## Density and volume per atom for crystals of space group P4/mmm

I calculated the density and volume per atom of 15 crystals of space group P4/mmm with SCAN, using VASP, and put the results in the table below. The mean atomic mass in the table is taken from the formula and is not a calculation result.

```json
[
  {"crystal": "AgPb", "density (g/cm³)": 11.18, "mean atomic mass (u)": 157.5, "volume per atom (Å³)": 23.4},
  {"crystal": "Fe2Ni9Pt", "density (g/cm³)": 10.52, "mean atomic mass (u)": 69.6, "volume per atom (Å³)": 11.0},
  {"crystal": "InTlBi2", "density (g/cm³)": 10.06, "mean atomic mass (u)": 184.3, "volume per atom (Å³)": 30.4},
  {"crystal": "GaTlBi2", "density (g/cm³)": 9.97, "mean atomic mass (u)": 173.0, "volume per atom (Å³)": 28.8},
  {"crystal": "Hf2InAuO6", "density (g/cm³)": 9.81, "mean atomic mass (u)": 76.5, "volume per atom (Å³)": 12.9},
  {"crystal": "AlTlBi2", "density (g/cm³)": 9.52, "mean atomic mass (u)": 162.3, "volume per atom (Å³)": 28.3},
  {"crystal": "SrHf2PbO6", "density (g/cm³)": 9.04, "mean atomic mass (u)": 74.8, "volume per atom (Å³)": 13.7},
  {"crystal": "CaZr2PbO6", "density (g/cm³)": 6.19, "mean atomic mass (u)": 52.6, "volume per atom (Å³)": 14.1},
  {"crystal": "Ba2ZrTiO6", "density (g/cm³)": 6.16, "mean atomic mass (u)": 51.0, "volume per atom (Å³)": 13.8},
  {"crystal": "NbAl5Ni4", "density (g/cm³)": 6.11, "mean atomic mass (u)": 46.3, "volume per atom (Å³)": 12.6},
  {"crystal": "YScAl2N4", "density (g/cm³)": 4.57, "mean atomic mass (u)": 30.5, "volume per atom (Å³)": 11.1},
  {"crystal": "CaZrSeO2", "density (g/cm³)": 4.37, "mean atomic mass (u)": 48.5, "volume per atom (Å³)": 18.4},
  {"crystal": "MgScNO", "density (g/cm³)": 3.91, "mean atomic mass (u)": 24.8, "volume per atom (Å³)": 10.5},
  {"crystal": "Mg4GeSn", "density (g/cm³)": 3.39, "mean atomic mass (u)": 48.1, "volume per atom (Å³)": 23.5},
  {"crystal": "KBaI2Br", "density (g/cm³)": 3.02, "mean atomic mass (u)": 102.0, "volume per atom (Å³)": 56.1}
]
```

The density ranges from 3.02 g/cm³ for KBaI2Br up to 11.18 g/cm³ for AgPb. As a rough trend, the entries with a higher mean atomic mass also have a higher density.

I'd point to KBaI2Br and Ba2ZrTiO6 as one exception. The mean atomic mass is 102.0 u for KBaI2Br and 51.0 u for Ba2ZrTiO6, while the density is 3.02 g/cm³ for KBaI2Br and 6.16 g/cm³ for Ba2ZrTiO6, so the density of KBaI2Br is lower despite its higher mean atomic mass. KBaI2Br has heavier atoms than Ba2ZrTiO6, yet it is less dense. The reason is that each atom in KBaI2Br occupies 56.1 Å³, while in Ba2ZrTiO6 it occupies 13.8 Å³. AlTlBi2 and Fe2Ni9Pt break the trend as well. AlTlBi2 has the higher mean atomic mass of the two (162.3 u vs. 69.6 u), but its density of 9.52 g/cm³ is lower than the 10.52 g/cm³ I get for Fe2Ni9Pt. The volume per atom explains it. For AlTlBi2 it is 28.3 Å³, compared with 11.0 Å³ for Fe2Ni9Pt, and that more than makes up for the heavier atoms of AlTlBi2. If you follow one element down its group, AlTlBi2 9.52 g/cm³, GaTlBi2 9.97 g/cm³, InTlBi2 10.06 g/cm³, the density goes up at each step.